### Calculated change in volume per atom and distance to the site's neighbours of point defects in crystals that contain sulfur

For 9 point defects in crystals that contain sulfur, the change in volume per atom and distance to the site's neighbours given here were obtained from MACE-MPA-0 calculations carried out with MACE.

| crystal | crystal structure | defect | change in volume (%) | mean distance to neighbours (Å) |
|---|---|---|---|---|
| Pb2TeS | R-3m | 25% Se, −1.5% biaxial strain in the (0001) plane | 0.7 | 3.08 |
| LuS | rock salt | 6.25% Cl | 0.7 | 2.84 |
| Mg2ZnS3 | Immm | Ag-doped, cell of 30 atoms | 2.3 | 2.71 |
| NbS | WC type | 5.56% Se | 0.7 | 2.58 |
| MgZn2CdS4 | R3m | 25% P | 1.5 | 2.46 |
| BaZnSO | Cmcm | 12.5% In | 1.8 | 2.10 |
| Mn2SiS4 | Pnma | Sb-doped, cell of 28 atoms | 1.9 | 2.60 |
| ZnS | zinc blende | 3.7% Rh | 0.2 | 2.37 |
| YS2 | C2/m | Zr-doped, cell of 24 atoms | -2.0 | 2.69 |

Among the entries, Ag-doped Mg2ZnS3 has the largest change in volume per atom at 2.3 %, while Zr-doped YS2 has the smallest, at -2.0 %. The values give no clear sign that the change in volume per atom depends on the distance to the site's neighbours here. Similar distances to the site's neighbours, 2.71 Å for Ag-doped Mg2ZnS3 and 2.69 Å for Zr-doped YS2, go here with distinctly different changes in volume per atom, 2.3 % and -2.0 %.